Table of mean nearest-neighbour distance and density of states near the Fermi level for crystals that contain tin

This table covers 8 crystals that contain tin. Their mean nearest-neighbour distance and density of states near the Fermi level were obtained from calculations with PBE in CP2K. The mean atomic mass is determined by the formula and is independent of the calculations.

```
crystal      structure  mean nearest-neighbour distance (Å)  DOS within 0.2 eV of the Fermi level (states/eV per atom)  mean atomic mass (u)
In3Ag2AuSn2         Pm                                 2.84                                                        0.4                124.32
TiSn             P-3m1                                 2.78                                                        0.9                 83.29
Si3Sn5C2            Cm                                 2.26                                                        0.4                 70.18
SnO2          fluorite                                 2.25                                                        0.0                 50.24
Ba2TaSnO6       P4/mmm                                 2.23                                                        0.1                 67.03
TaMoSnC           Pmm2                                 2.22                                                        0.5                101.91
Y2PtSnO6           R-3                                 2.18                                                        0.6                 58.76
Si3Ge2SnC2        Pmm2                                 2.08                                                        0.3                 46.53
```

Of all entries, the largest mean nearest-neighbour distance belongs to In3Ag2AuSn2 (2.84 Å) and the smallest mean nearest-neighbour distance to Si3Ge2SnC2 (2.08 Å). In most pairs of crystals, the one whose mean atomic mass is higher also has the larger mean nearest-neighbour distance. One departure from the trend concerns TaMoSnC and Si3Sn5C2. The mean atomic mass is 101.91 u for TaMoSnC and 70.18 u for Si3Sn5C2, while the mean nearest-neighbour distance is 2.22 Å and 2.26 Å respectively, so the mean nearest-neighbour distance of TaMoSnC is smaller.